# The mean nearest-neighbour distance and electron affinity of films with (11-20) faces

The table below lists the mean nearest-neighbour distance and electron affinity of 13 films with (11-20) faces. All values were calculated with PBEsol in Quantum ESPRESSO.

```
crystal	crystal structure	film	mean nearest-neighbour distance (Å)	electron affinity (eV)
ZrZnO3(11-20)	R3c	10.6 Å	1.966	3.71
InCuO2(11-20)	P6_3/mmc	8.3 Å	1.892	4.27
HgCdTe2(11-20)	P3m1	11.5 Å	2.779	4.22
GaInS3(11-20)	R3c	6.4 Å	2.323	4.99
Cd2TeSe(11-20)	R3m	8.9 Å	2.643	4.16
ZnHgO2(11-20)	P3m1	6.7 Å	1.930	4.98
SrAs2O6(11-20)	P-31m	7.4 Å	1.867	4.65
KTlBr2(11-20)	P-3m1	6.8 Å	3.153	2.53
AlGa4As5(11-20)	R3m	6.0 Å	2.443	4.92
MgPbSeC(11-20)	R3m	3.9 Å	2.222	4.57
Al2PN(11-20)	P3m1	8.6 Å	1.979	3.97
Na2PdC2(11-20)	P-3m1	6.7 Å	1.899	3.46
MgZnO2(11-20)	P3m1	4.9 Å	1.906	3.47
```

The values in the table do not show any clear tendency linking the electron affinity with the mean nearest-neighbour distance. Although InCuO2(11-20) and HgCdTe2(11-20) are close in electron affinity (4.27 eV and 4.22 eV), their mean nearest-neighbour distance is clearly not the same, at 1.892 Å for InCuO2(11-20) and 2.779 Å for HgCdTe2(11-20).